**Calculated density of states near the Fermi level, maximum atomic spin moment and mean nearest-neighbour distance of films with (001) faces that contain nickel**

Using the unnamed code at the PBEsol level, we obtain the density of states near the Fermi level, maximum atomic spin moment and mean nearest-neighbour distance of 12 films with (001) faces that contain nickel, listed in the table.

| crystal | crystal structure | film | DOS within 0.2 eV of the Fermi level (states/eV per atom) | max. spin moment of an atom (μB) | mean nearest-neighbour distance (Å) |
|---|---|---|---|---|---|
| Co3Ni2Pt(001) | I4_1/amd | 10.5 Å | 1.285 | 2.0 | 2.4577 |
| NiPt3(001) | C2/c | 6.6 Å | 1.778 | 1.0 | 2.6301 |
| FeCo2Ni2Pt(001) | – | 10 Å, Fe at the surface | 1.029 | 3.0 | 2.4770 |
| CoNiRh2(001) | – | 8 Å, Ni at the surface | 1.502 | 1.9 | 2.5129 |
| Ni4Pd2Pt3(001) | – | 12 Å, Pd at the surface | 1.548 | 0.7 | 2.5627 |
| SrNiO2(001) | Cmcm | 5.6 Å | 0.615 | 0.6 | 2.0057 |
| Ni2Pt(001) | Immm | 15.5 Å | 1.601 | 0.8 | 2.5065 |
| Fe2Ni(001) | I4/mmm | 16.6 Å | 0.856 | 2.7 | 2.4375 |
| Ni4Pt3Ru2(001) | – | 12 Å, Ru at the surface | 1.687 | 0.6 | 2.5428 |
| NiPd(001) | C2/m | 4.3 Å | 1.658 | 0.8 | 2.4478 |
| FeCo4Ni4(001) | I4/mmm | 6.9 Å | 1.315 | 2.9 | 2.3985 |
| FeNi(001) | Pmma | 8.6 Å | 0.779 | 2.8 | 2.4235 |

The mean nearest-neighbour distance and the density of states near the Fermi level tend to move together: where the mean nearest-neighbour distance is larger, the density of states near the Fermi level is usually higher too. A comparison of CoNiRh2(001) and NiPd(001) runs against this tendency. CoNiRh2(001) has the larger mean nearest-neighbour distance of the two (2.5129 Å against 2.4478 Å), while its density of states near the Fermi level (1.502 states/eV per atom) is lower than that of NiPd(001) (1.658 states/eV per atom).

The mean nearest-neighbour distance barely separates NiPd(001) (2.4478 Å) from FeNi(001) (2.4235 Å), while the density of states near the Fermi level does: 1.658 states/eV per atom against 0.779 states/eV per atom. The 4 crystals that contain iron have a mean density of states near the Fermi level of 0.995 states/eV per atom, and the others have one of 1.459 states/eV per atom. The density of states near the Fermi level is highest for NiPt3(001), at 1.778 states/eV per atom, and lowest for SrNiO2(001), at 0.615 states/eV per atom.